# Table: density, mean nearest-neighbour distance and formation energy of crystals of space group Pmn2_1

For 10 crystals of space group Pmn2_1, we calculated the density, mean nearest-neighbour distance and formation energy with MACE-MPA-0, using MACE 0.3.16. The results are collected in the following table. Unlike the other columns, the mean atomic mass is simply worked out from the formula.

| crystal | density (g/cm³) | mean nearest-neighbour distance (Å) | formation energy (eV/atom) | mean atomic mass (u) |
|---|---|---|---|---|
| CdSO4 | 4.492 | 1.62 | −1.54 | 35 |
| CdSeO4 | 4.947 | 1.77 | −1.02 | 43 |
| TiGeO4 | 4.996 | 1.93 | −2.48 | 31 |
| CdTeO4 | 5.464 | 1.92 | −1.07 | 51 |
| Ga2AsN | 5.539 | 2.10 | −0.19 | 57 |
| Zr2Ni2SiGe | 7.136 | 2.52 | −0.85 | 67 |
| MgCoAgSb | 7.409 | 2.71 | 0.01 | 78 |
| Pb2SeS | 7.542 | 2.99 | −0.56 | 131 |
| Ni4SiGe | 8.115 | 2.35 | −0.43 | 56 |
| HfNiSiGe | 9.110 | 2.44 | −0.43 | 84 |

Crystals with a higher mean atomic mass mostly have a higher formation energy as well. This does not hold for Pb2SeS and Ga2AsN. The mean atomic mass of Pb2SeS is higher (131 u against 57 u), but its formation energy of −0.56 eV/atom is lower than the −0.19 eV/atom of Ga2AsN. The tendency also breaks down for Zr2Ni2SiGe and Ni4SiGe. Although Zr2Ni2SiGe has a higher mean atomic mass than Ni4SiGe, 67 u versus 56 u, its formation energy of −0.85 eV/atom is lower than the −0.43 eV/atom of Ni4SiGe. Of all crystals here, TiGeO4 comes out with the lowest formation energy, −2.48 eV/atom. At the other end is MgCoAgSb, with 0.01 eV/atom.